# Crystals that contain cadmium compared by maximum zone-centre phonon frequency without LO shift, elastic constant C44 and elastic constant C12

I run SevenNet-0 calculations in SevenNet for 12 crystals that contain cadmium, and the table shows the resulting maximum zone-centre phonon frequency without LO shift, elastic constant C44 and elastic constant C12.

```
crystal             structure  max. phonon at Γ, no LO shift (cm⁻¹)  C44 (GPa)  C12 (GPa)
Cd4SiGeO8                 I-4                                840.82         33         68
Ba3CdSb2O9              P-3m1                                708.22         54         70
ZnCdSn2O6                  R3                                571.92         20        129
CdPbO3                    R-3                                498.78         27        106
TaCdO3       cubic perovskite                                491.42         27        108
CaLi4CdGe2               R-3m                                357.91          1         23
Mg5Cd3S8                  P-4                                343.13         28         46
Mg3CdN                  Pm-3m                                314.92         26         53
Mg2Cd2TeSe3              P3m1                                283.00         12         34
TaCdSe2                 P-6m2                                257.59         15         48
MnCdTe2                  P3m1                                164.87          7         31
Ba4ZnCdSn2               R-3m                                 61.99          6         16
```

As a rule, though not a strict one, a crystal with a higher maximum zone-centre phonon frequency without LO shift also has a higher elastic constant C12. CaLi4CdGe2 and TaCdSe2 go against this: CaLi4CdGe2 has the higher maximum zone-centre phonon frequency without LO shift (357.91 cm⁻¹ against 257.59 cm⁻¹), yet its elastic constant C12 is lower, 23 GPa against 48 GPa. The mean maximum zone-centre phonon frequency without LO shift is 622.23 cm⁻¹ among the crystals that contain oxygen (there are 5) and 254.77 cm⁻¹ among the others.